Band gaps for crystals that contain zinc

The table below lists the band gaps of 15 crystals that contain zinc, calculated with HSE06 in VASP. Geometries come from an earlier relaxation with r2SCAN. Mean atomic masses were obtained from the formulas, not from the calculations.

```json
[
  {"crystal": "ZnPb3Se4", "structure": "Pm-3m", "mean atomic mass (u)": 125, "band gap (eV)": 0.00},
  {"crystal": "MgZnSe2", "structure": "R3m", "mean atomic mass (u)": 62, "band gap (eV)": 2.75},
  {"crystal": "Mg2ZnCdS4", "structure": "P3m1", "mean atomic mass (u)": 44, "band gap (eV)": 3.11},
  {"crystal": "Zn5TeSeS3", "structure": "Imm2", "mean atomic mass (u)": 63, "band gap (eV)": 2.12},
  {"crystal": "Mg2ZnO3", "structure": "P6_3mc", "mean atomic mass (u)": 27, "band gap (eV)": 3.83},
  {"crystal": "CaMg2ZnCd2O6", "structure": "Cm", "mean atomic mass (u)": 40, "band gap (eV)": 2.78},
  {"crystal": "Zn2Cd3Te5", "structure": "Imm2", "mean atomic mass (u)": 111, "band gap (eV)": 1.63},
  {"crystal": "ZnSnAs2", "structure": "Amm2", "mean atomic mass (u)": 83, "band gap (eV)": 0.17},
  {"crystal": "Zn2Al3InO8", "structure": "R-3m", "mean atomic mass (u)": 32, "band gap (eV)": 4.56},
  {"crystal": "ZnS", "structure": "P3m1", "mean atomic mass (u)": 49, "band gap (eV)": 3.40},
  {"crystal": "LiZnSb", "structure": "half-Heusler", "mean atomic mass (u)": 65, "band gap (eV)": 1.40},
  {"crystal": "ZnCdSn2As4", "structure": "I-4", "mean atomic mass (u)": 89, "band gap (eV)": 0.45},
  {"crystal": "Zn3CdTe2Se2", "structure": "Pm", "mean atomic mass (u)": 90, "band gap (eV)": 1.53},
  {"crystal": "Mg2Zn4Te3S3", "structure": "Cm", "mean atomic mass (u)": 66, "band gap (eV)": 1.63},
  {"crystal": "Mg2ZnNiF8", "structure": "P-1", "mean atomic mass (u)": 27, "band gap (eV)": 6.51}
]
```

Where the mean atomic mass is higher, the band gap is in most cases smaller. For Zn2Cd3Te5 and ZnSnAs2, the tendency is reversed. Although Zn2Cd3Te5 has the higher mean atomic mass (111 u against 83 u), its band gap of 1.63 eV is larger than that of ZnSnAs2, 0.17 eV.